## Table of defect formation energy, outward shift of the neighbours and maximum shift of a host atom for strontium vacancies

With VASP, the defect formation energy, outward shift of the neighbours and maximum shift of a host atom were computed at the r2SCAN level for 6 strontium vacancies, which are collected in the following table.

```
crystal    crystal structure                        defect  defect formation energy (eV)  mean outward shift of neighbours (Å)  max. shift of a host atom (Å)
CsSrCl3                 Cmcm  Sr vacancy, cell of 29 atoms                         10.43                                   0.4                          1.113
Sr2ZrTiO6               I4/m  Sr vacancy, cell of 29 atoms                          9.62                                   0.1                          0.290
SrSiO3      cubic perovskite  Sr vacancy, cell of 39 atoms                          8.97                                   0.0                          0.089
SrSnP                 P4/nmm  Sr vacancy, cell of 23 atoms                          4.64                                   0.0                          0.060
SrCuSb              P6_3/mmc  Sr vacancy, cell of 23 atoms                          3.64                                   0.0                          0.068
SrSi2                 P4_132  Sr vacancy, cell of 23 atoms                          2.80                                   0.1                          0.159
```

The maximum shift of a host atom ranges from 0.060 Å for the Sr vacancy in SrSnP to 1.113 Å for the Sr vacancy in CsSrCl3. For most crystals in the table, a larger maximum shift of a host atom is accompanied by a larger outward shift of the neighbours.